Computed elastic constant C11 and elastic constant C33 for a set of crystals of space group P3m1

The table below collects the elastic constant C11 and elastic constant C33 of 14 crystals of space group P3m1, all of which were calculated with PBEsol in the unnamed code.

```
crystal     C11 (GPa)  C33 (GPa)
Cd6TeSe5           66      76.91
MgCu3Se2S2         97     124.25
Zn6TeSe5          100     119.44
AlInAsP           116     140.51
ZnCuS2            121     157.76
Si2Ge3C           134     221.23
MgZnO2            198     171.51
Al3NiCu           238     294.23
Ga6PN5            266     308.21
TiNb2SiC4         288     187.25
HfTa2SiC4         306     251.83
Si7GeC8           484     531.60
Nb2WCN2           626     822.67
TaWCN             687     895.36
```

Of all the crystals listed, TaWCN shows the highest elastic constant C33 (895.36 GPa), while the lowest elastic constant C33 belongs to Cd6TeSe5 (76.91 GPa). There is a general tendency for the elastic constant C33 to increase along with the elastic constant C11: a higher elastic constant C11 usually goes together with a higher elastic constant C33. TiNb2SiC4 runs against this tendency: its elastic constant C11 of 288 GPa is higher than that of Al3NiCu (238 GPa), yet its elastic constant C33, 187.25 GPa, is lower than the 294.23 GPa found for Al3NiCu. The comparison of HfTa2SiC4 with Ga6PN5 gives a further exception. Here the higher elastic constant C11 belongs to HfTa2SiC4 (306 GPa, against 266 GPa for Ga6PN5), while the elastic constant C33 of HfTa2SiC4, at 251.83 GPa, is lower than the 308.21 GPa found for Ga6PN5. Averaging the elastic constant C33 separately gives 675.41 GPa for the 3 crystals that contain nitrogen and 206.96 GPa for the rest of the table.